Crystals that contain silicon: minimum direct gap and formation energy

This page gathers minimum direct gap and formation energy for 18 crystals that contain silicon. None of these numbers are measured. They come from LDA calculations run in GPAW 26.7.0. We list the mean atomic mass for reference. It is obtained from the formula alone.

```
crystal,structure,minimum direct gap (eV),formation energy (eV/atom),mean atomic mass (u)
SiS2O6,P2_1/c,5.184,-1.902,20.9
TiSi3O8,Pmmm,1.078,-3.082,21.7
CdSiAs2,I-42d,0.647,-0.100,72.6
SiGe,P-3m1,0.612,0.027,50.4
SiO2,P4_32_12,5.537,-3.030,20.0
Si7Ge3,Cm,0.799,0.011,41.4
Si3N4,P31c,4.625,-1.402,20.0
SiO2,C222_1,5.539,-3.027,20.0
SiGe2,Pmn2_1,0.453,0.020,57.8
Zr3Si5C8,P-4,0.295,-0.007,31.9
Y2Si3O9,P6_3/mcm,4.782,-3.400,29.0
Si3SnO8,C2,3.488,-2.659,27.6
HfSi2O6,C222,5.034,-3.156,36.7
ZrSiO4,Pmmn,2.494,-3.020,30.6
Zr3Si3N8,R3,2.422,-1.430,33.6
Si3Ge3N8,P-6,3.313,-0.858,29.6
Si3SnO8,P3m1,3.226,-2.566,27.6
Si5GeC6,P3m1,3.058,-0.140,23.8
```

Crystals with a higher mean atomic mass tend to have a smaller minimum direct gap, though not in every case. The tendency does not hold for HfSi2O6 and TiSi3O8. The mean atomic mass of HfSi2O6 is 36.7 u and that of TiSi3O8 is 21.7 u, but the minimum direct gap of HfSi2O6 (5.034 eV) is larger than that of TiSi3O8 (1.078 eV). The 9 crystals that contain oxygen have a mean minimum direct gap of 4.040 eV. For the others the mean is 1.803 eV. SiO2 (C222_1) comes out on top in minimum direct gap, at 5.539 eV, while Zr3Si5C8 sits at the bottom with 0.295 eV.